## Crystals that contain germanium, calculated effective electron mass, formation energy and mean nearest-neighbour distance

For 10 crystals that contain germanium, the effective electron mass, formation energy and mean nearest-neighbour distance were calculated with rev-vdW-DF2 in VASP and are given in the table. The mean atomic mass column follows directly from each formula.

```json
[
  {"crystal": "MgHf2GeO6", "structure": "R3", "electron mass (mₑ)": 1.832, "formation energy (eV/atom)": -2.9842, "mean atomic mass (u)": 54.99, "mean nearest-neighbour distance (Å)": 2.069},
  {"crystal": "MgTi2GeO6", "structure": "R3", "electron mass (mₑ)": 2.604, "formation energy (eV/atom)": -2.7708, "mean atomic mass (u)": 28.87, "mean nearest-neighbour distance (Å)": 1.939},
  {"crystal": "MgGeO2", "structure": "Pnma", "electron mass (mₑ)": 0.587, "formation energy (eV/atom)": -2.0909, "mean atomic mass (u)": 32.23, "mean nearest-neighbour distance (Å)": 1.919},
  {"crystal": "GeSnO2", "structure": "Pmc2_1", "electron mass (mₑ)": 0.406, "formation energy (eV/atom)": -1.3299, "mean atomic mass (u)": 55.83, "mean nearest-neighbour distance (Å)": 1.988},
  {"crystal": "GeSnI2Br2", "structure": "R3m", "electron mass (mₑ)": 0.358, "formation energy (eV/atom)": -0.8148, "mean atomic mass (u)": 100.82, "mean nearest-neighbour distance (Å)": 2.993},
  {"crystal": "ScGeBiTe4", "structure": "R3m", "electron mass (mₑ)": 0.496, "formation energy (eV/atom)": -0.5309, "mean atomic mass (u)": 119.57, "mean nearest-neighbour distance (Å)": 2.957},
  {"crystal": "Ge3SnSe4", "structure": "Pm", "electron mass (mₑ)": 0.227, "formation energy (eV/atom)": -0.2965, "mean atomic mass (u)": 81.56, "mean nearest-neighbour distance (Å)": 2.618},
  {"crystal": "Ge4Se3S", "structure": "Pmc2_1", "electron mass (mₑ)": 0.228, "formation energy (eV/atom)": -0.2824, "mean atomic mass (u)": 69.94, "mean nearest-neighbour distance (Å)": 2.542},
  {"crystal": "GeSe", "structure": "Cmcm", "electron mass (mₑ)": 0.239, "formation energy (eV/atom)": -0.2236, "mean atomic mass (u)": 75.80, "mean nearest-neighbour distance (Å)": 2.529},
  {"crystal": "ZnGeCS", "structure": "Pmm2", "electron mass (mₑ)": 0.273, "formation energy (eV/atom)": 0.0790, "mean atomic mass (u)": 45.52, "mean nearest-neighbour distance (Å)": 2.077}
]
```

Of all entries, GeSnI2Br2 has the largest mean nearest-neighbour distance, at 2.993 Å, and MgGeO2 the smallest, at 1.919 Å. Mean atomic mass and mean nearest-neighbour distance tend to rise together in this table. Compare GeSnO2 with ZnGeCS: mean atomic mass 55.83 u against 45.52 u, mean nearest-neighbour distance 1.988 Å against 2.077 Å. The mean atomic mass of GeSnO2 is higher, yet its mean nearest-neighbour distance is smaller.